Listed below are 10 crystals of three elements together with their mean nearest-neighbour distance, formation energy and density. These values were obtained from r2SCAN calculations in the unnamed code. It should be kept in mind that the mean atomic mass follows from the composition and was not calculated.

```
crystal,structure,mean nearest-neighbour distance (Å),formation energy (eV/atom),density (g/cm³),mean atomic mass (u)
Li3Ag5O4,C2/m,1.913,-0.782,5.86,52
NbAgS3,R3,2.370,-0.726,4.69,59
TiSiGe,Fdd2,2.576,-0.439,5.53,50
Ga7InSb8,F-43m,2.667,-0.212,5.53,99
CaAl2Ga2,P-3m1,2.696,-0.233,3.47,47
LiRuSn4,I4/mcm,2.799,-0.228,7.79,97
SrZnAu5,I-4m2,2.811,-0.452,13.74,163
Ca2MgTe3,Cc,2.891,-1.435,3.33,81
CdSiPb,P6_3/mmc,2.963,0.460,8.14,116
Zr3HfPb8,Cm,3.081,-0.103,11.53,176
```

The mean nearest-neighbour distance ranges from 1.913 Å for Li3Ag5O4 to 3.081 Å for Zr3HfPb8. As a rule, though not without exceptions, the crystals with the larger mean nearest-neighbour distance are also those with the higher mean atomic mass. This does not hold for CaAl2Ga2 and NbAgS3. The mean nearest-neighbour distance is 2.696 Å for CaAl2Ga2 and 2.370 Å for NbAgS3, whereas the mean atomic mass is 47 u for CaAl2Ga2 and 59 u for NbAgS3, so that the mean atomic mass of CaAl2Ga2 is lower. The comparison of Ca2MgTe3 with Ga7InSb8 also runs counter to the tendency, since Ca2MgTe3 has a larger mean nearest-neighbour distance than Ga7InSb8, 2.891 Å against 2.667 Å, but its mean atomic mass of 81 u is lower than the 99 u found for Ga7InSb8. The mean nearest-neighbour distance is nearly the same for LiRuSn4 and SrZnAu5 (2.799 Å and 2.811 Å), but their mean atomic masses differ clearly, at 97 u and 163 u.